**Crystals of space group P4/mmm that contain oxygen, with calculated maximum zone-centre phonon frequency without LO shift, elastic constant C13, Young's modulus and bulk modulus**

The following values of maximum zone-centre phonon frequency without LO shift, elastic constant C13, Young's modulus and bulk modulus were obtained by calculation for 15 crystals of space group P4/mmm that contain oxygen. All calculations used rigid-ion Morse as implemented in LAMMPS.

```
crystal	max. phonon at Γ, no LO shift (cm⁻¹)	C13 (GPa)	Young's modulus (GPa)	bulk modulus (GPa)
BaCaZr2O6	923.13	72.55	248.34	182
SrZnO2	582.82	44.04	134.62	92
Sr3Zr2SnO9	900.51	77.44	248.55	173
Ba2ZrGeO6	896.61	115.57	268.52	182
SrZnSn2O6	791.50	80.35	218.50	152
Ba2SrZr3O9	880.36	79.12	258.50	181
Sr2TiSnO6	789.84	105.30	237.28	162
TiZn2SiO6	914.85	136.93	259.97	188
Ba3Zr2SnO9	835.25	87.99	253.20	172
Sr3ZrTi2O9	1021.15	105.41	254.48	173
SrCaTi2O6	797.73	123.74	250.17	173
Sr3Ti2SnO9	785.33	112.25	240.91	163
CaZrAl2O6	893.16	146.58	276.26	214
SrMgO2	585.35	43.11	138.33	96
BaSr2Zr3O9	879.30	75.50	256.38	181
```

Among these crystals the maximum zone-centre phonon frequency without LO shift is highest for Sr3ZrTi2O9 (1021.15 cm⁻¹) and lowest for SrZnO2 (582.82 cm⁻¹). As a tendency, the crystals whose maximum zone-centre phonon frequency without LO shift is higher also show a higher bulk modulus. Compared with CaZrAl2O6, Sr3ZrTi2O9 has a higher maximum zone-centre phonon frequency without LO shift, 1021.15 cm⁻¹ against 893.16 cm⁻¹. Its bulk modulus, however, is lower: 173 GPa against 214 GPa. Averaged over the 8 crystals that contain zirconium, the maximum zone-centre phonon frequency without LO shift is 903.68 cm⁻¹, against 749.63 cm⁻¹ for the remaining crystals.